### A table of films with (010) faces: surface energy and mean nearest-neighbour distance

What follows is a set of 8 films with (010) faces, with the surface energy and mean nearest-neighbour distance of each worked out by calculation with EAM in LAMMPS.

```
crystal         crystal structure    film  surface energy (J/m²)  mean nearest-neighbour distance (Å)
Al3Ag(010)                   C2/m   8.9 Å                    1.1                               2.7864
Fe3CoNiPd(010)                 Cm   3.6 Å                    1.7                               2.4884
FeCo(010)                    Cmme   5.9 Å                    1.8                               2.4339
AgW3(010)                    Immm   6.6 Å                    1.8                               2.7363
ZrNi(010)                    Cmcm  19.7 Å                    2.0                               2.6200
TaWMo(010)                   Fmm2  11.3 Å                    2.3                               2.7388
TaW2Mo2(010)                 Fmm2   9.1 Å                    2.3                               2.7280
CoNiPt(010)                  Imm2   8.9 Å                    2.4                               2.5214
```

Of all the crystals here, Al3Ag(010) has the largest mean nearest-neighbour distance, at 2.7864 Å, and FeCo(010) the smallest mean nearest-neighbour distance, at 2.4339 Å. As far as this table goes, the surface energy and the mean nearest-neighbour distance seem to be unrelated.